Crystals of space group R-3m: density and mean nearest-neighbour distance

For 10 crystals of space group R-3m, density and mean nearest-neighbour distance were computed with PBEsol, using CP2K, and are collected below. The mean atomic mass is not a calculated result but follows directly from the formula.

| crystal | density (g/cm³) | mean atomic mass (u) | mean nearest-neighbour distance (Å) |
|---|---|---|---|
| SiB4 | 2.6 | 14.3 | 1.8424 |
| GeB4 | 4.0 | 23.2 | 1.8603 |
| CoPtO2 | 11.7 | 71.5 | 1.9175 |
| CoPd2RuSi8 | 5.6 | 49.8 | 2.3826 |
| CuPt | 15.9 | 129.3 | 2.6438 |
| Zr3HfSe8 | 7.0 | 90.3 | 2.6738 |
| YTlS2 | 5.9 | 89.4 | 2.8451 |
| YTlSe2 | 6.7 | 112.8 | 2.9641 |
| BiSb3 | 7.3 | 143.6 | 2.9736 |
| YTlTe2 | 6.9 | 137.1 | 3.1518 |

As a rule, though with exceptions, the mean atomic mass is higher in crystals whose mean nearest-neighbour distance is larger. Not every pair follows the tendency. The mean nearest-neighbour distance of YTlS2 is larger than that of CuPt (2.8451 Å versus 2.6438 Å), while its mean atomic mass of 89.4 u is lower than the 129.3 u of CuPt.

For YTlS2 2.8451 Å, YTlSe2 2.9641 Å, YTlTe2 3.1518 Å, where only one element changes down a group, the mean nearest-neighbour distance rises steadily. YTlTe2 has the largest mean nearest-neighbour distance of the set, 3.1518 Å, while the smallest mean nearest-neighbour distance is that of SiB4, 1.8424 Å.